Here are the calculated band gaps of 6 crystals of space group R3m that contain oxygen. Method: MS2, run in VASP 6.6.1. The relaxed structures come from PBEsol. Mean atomic masses come from the formulas, not from the calculations.

| crystal | band gap (eV) | mean atomic mass (u) |
|---|---|---|
| Mg2Zn3O5 | 1.3 | 32 |
| CaTi2PbO6 | 2.7 | 44 |
| MgCd2CoO4 | 0.0 | 47 |
| YAgSeO | 0.3 | 73 |
| YAuSeO | 0.0 | 95 |
| MgAlGaO4 | 3.2 | 26 |

In most cases, the crystal with the higher mean atomic mass has the smaller band gap. Compare CaTi2PbO6 and Mg2Zn3O5. CaTi2PbO6 has a higher mean atomic mass (44 u, against 32 u for Mg2Zn3O5), but a larger band gap (2.7 eV, against 1.3 eV).